## Basal-plane Drude plasma energy and density across crystals that contain tungsten

Below are 9 crystals that contain tungsten with their basal-plane Drude plasma energy and density, calculated with PBEsol using VASP.

```
crystal           basal-plane Drude plasma energy (eV)  density (g/cm³)
WSiGe (P4/nmm)                                   2.582           11.126
Al5W (R32)                                       4.222            5.815
TaWMoC3 (R3)                                     4.726           12.985
RuWC (R3m)                                       4.865           14.281
TaWMoN3 (R3)                                     6.018           13.610
Rh2WMo (P4/mmm)                                  7.511           14.034
W3Mo (P4/mmm)                                    7.684           17.195
Ta3W2 (I4/mmm)                                   7.774           18.046
W2Mo (CdI2 type)                                 7.876           16.444
```

The density mostly goes up with the basal-plane Drude plasma energy. Al5W and WSiGe are an exception. Al5W has a higher basal-plane Drude plasma energy than WSiGe (4.222 eV and 2.582 eV), but a lower density (5.815 g/cm³ and 11.126 g/cm³). The highest basal-plane Drude plasma energy belongs to W2Mo (7.876 eV), the lowest basal-plane Drude plasma energy to WSiGe (2.582 eV). The 5 crystals that contain molybdenum have a mean basal-plane Drude plasma energy of 6.763 eV, the rest one of 4.861 eV.